**Poisson's ratio and lattice parameter a of crystals of space group Pa-3**

This entry gives Poisson's ratio and lattice parameter a for 9 crystals of space group Pa-3. The values come from rev-vdW-DF2 calculations in VASP.

```json
[
  {"crystal": "TiS2", "Poisson's ratio": 0.3400, "a (Å)": 5.9776},
  {"crystal": "TiSe2", "Poisson's ratio": 0.3389, "a (Å)": 6.2972},
  {"crystal": "TiTe2", "Poisson's ratio": 0.3342, "a (Å)": 6.8121},
  {"crystal": "WS2", "Poisson's ratio": 0.3282, "a (Å)": 5.8977},
  {"crystal": "HfTe2", "Poisson's ratio": 0.3273, "a (Å)": 7.0701},
  {"crystal": "WSe2", "Poisson's ratio": 0.3210, "a (Å)": 6.2115},
  {"crystal": "MgSe2", "Poisson's ratio": 0.2557, "a (Å)": 6.4649},
  {"crystal": "RuSe2", "Poisson's ratio": 0.2314, "a (Å)": 5.9786},
  {"crystal": "RuS2", "Poisson's ratio": 0.2186, "a (Å)": 5.6306}
]
```

In this table, lattice parameter a and Poisson's ratio show no clear relation. TiS2 and RuSe2 have nearly the same lattice parameter a, 5.9776 Å and 5.9786 Å. Their Poisson's ratio differs clearly: 0.3400 for TiS2, 0.2314 for RuSe2. For TiS2 0.3400, TiSe2 0.3389, TiTe2 0.3342, only one element differs, going down its group. Each step lowers the Poisson's ratio.